Calculated mean nearest-neighbour distance, work function, surface energy and density of states near the Fermi level across films with (100) faces that contain silicon

Calculations with PBE in CP2K 2026.2 supply the mean nearest-neighbour distance, work function, surface energy and density of states near the Fermi level of the 17 films with (100) faces that contain silicon gathered in the following table.

```
crystal        crystal structure    film  mean nearest-neighbour distance (Å)  work function (eV)  surface energy (J/m²)  DOS within 0.2 eV of the Fermi level (states/eV per atom)
Co3NiSi4(100)               P2_1   8.9 Å                                2.266               4.701                  2.259                                                        0.8
CoNiSi2(100)                P2_1   8.9 Å                                2.276               4.945                  1.952                                                        0.6
NiSi(100)                   Pnma  15.3 Å                                2.289               4.754                  2.150                                                        0.4
NiPtSi2(100)              Pmn2_1  10.5 Å                                2.333               4.844                  1.644                                                        0.4
HfCo2Si2(100)             I4/mmm   5.6 Å                                2.334               4.553                  2.652                                                        1.1
HfNi2Si2(100)             I4/mmm   3.7 Å                                2.335               4.526                  2.064                                                        0.6
CoPdSi2(100)                P2_1   4.6 Å                                2.352               4.720                  0.926                                                        0.6
PdPtSi(100)                I-4m2   6.1 Å                                2.435               4.907                  1.235                                                        0.2
ZrNiSi2(100)              Pmn2_1   9.6 Å                                2.437               4.187                  1.353                                                        0.4
Pt2Si(100)                I4/mmm   9.8 Å                                2.467               5.315                  1.586                                                        0.4
TiIrSi2(100)              Pmn2_1   5.9 Å                                2.475               4.710                  1.421                                                        0.6
HfTiSi2(100)              Pmn2_1   7.4 Å                                2.499               3.775                  1.916                                                        0.6
ZrPtSi2(100)              Pmn2_1   8.1 Å                                2.551               4.280                  1.178                                                        0.4
WSi2(100)                 I4/mmm   9.7 Å                                2.574               4.984                  2.702                                                        0.5
TiTaSi2(100)                Cmmm  10.7 Å                                2.575               4.165                  1.997                                                        0.6
TiTaSiGe(100)             Pmn2_1   3.5 Å                                2.579               4.010                  1.701                                                        1.1
WSiGe(100)                  I4mm   9.8 Å                                2.610               4.855                  2.253                                                        0.6
```

Within this set, knowing the work function gives no clear indication of the mean nearest-neighbour distance. The mean nearest-neighbour distance ranges from 2.266 Å for Co3NiSi4(100) to 2.610 Å for WSiGe(100).